Table of surface energy, mean nearest-neighbour distance and work function for films that contain carbon

The following table gives calculated surface energy, mean nearest-neighbour distance and work function for 9 films that contain carbon. The calculations used PBEsol as implemented in the unnamed plane-wave code.

<table>
<tr><th>crystal</th><th>crystal structure</th><th>film</th><th>surface energy (J/m²)</th><th>mean nearest-neighbour distance (Å)</th><th>work function (eV)</th></tr>
<tr><td>W2SiC(11-20)</td><td>P-6m2</td><td>8.9 Å</td><td>2.9</td><td>2.21</td><td>4.5</td></tr>
<tr><td>ZrCoBC(100)</td><td>P4/nmm</td><td>8.4 Å</td><td>3.1</td><td>1.82</td><td>4.4</td></tr>
<tr><td>TaC(11-20)</td><td>WC type</td><td>10.6 Å</td><td>2.9</td><td>2.17</td><td>4.1</td></tr>
<tr><td>TiNbC2(110)</td><td>P4/mmm</td><td>11.0 Å</td><td>1.7</td><td>2.12</td><td>3.8</td></tr>
<tr><td>Hf2CO(10-10)</td><td>R-3m</td><td>3.7 Å</td><td>2.6</td><td>2.09</td><td>3.8</td></tr>
<tr><td>ZrHf4C5(110)</td><td>C2/m</td><td>12.3 Å</td><td>3.8</td><td>2.20</td><td>3.7</td></tr>
<tr><td>HfTa2Nb2C5(010)</td><td>Cm</td><td>8.9 Å</td><td>1.8</td><td>2.14</td><td>3.6</td></tr>
<tr><td>ZrTa2C3(100)</td><td>P2_1/m</td><td>11.1 Å</td><td>3.5</td><td>2.15</td><td>3.5</td></tr>
<tr><td>Nb4CN(010)</td><td>P2_1/m</td><td>9.3 Å</td><td>3.1</td><td>2.10</td><td>3.5</td></tr>
</table>

The mean nearest-neighbour distance does not follow the surface energy in any evident manner here. The mean nearest-neighbour distance ranges from 1.82 Å for ZrCoBC(100) to 2.21 Å for W2SiC(11-20).